**Summary of transverse speed of sound, formation energy and shear modulus in crystals of space group Pmm2**

For 10 crystals of space group Pmm2, we calculated the transverse speed of sound, formation energy and shear modulus with PET-OMAD-S, using UPET 0.3.1, and collect the results here.

```
crystal	transverse speed of sound (km/s)	formation energy (eV/atom)	shear modulus (GPa)
ZrTiTa2N4	3.74	-1.6215	154
GaCu6Si	2.46	-0.1322	51
TaNb3Sb4	2.59	-0.1850	63
Au6GeSn	1.09	-0.0205	19
Ga6Sb3AsP2	2.50	-0.2037	32
Al4Sb2AsP	2.93	-0.2661	32
Si2SnC	2.53	0.4446	29
GaInSbAs	2.10	-0.1421	25
Al6Sb3AsP2	2.94	-0.2746	32
In6Sb3AsP2	2.01	-0.1067	22
```

Of all entries, ZrTiTa2N4 has the highest shear modulus, at 154 GPa, and Au6GeSn the lowest, at 19 GPa. Crystals with a higher transverse speed of sound tend to have a higher shear modulus as well. Al4Sb2AsP runs against this trend: its transverse speed of sound is higher than that of GaCu6Si (2.93 km/s against 2.46 km/s), yet its shear modulus, at 32 GPa, is lower than the 51 GPa of GaCu6Si.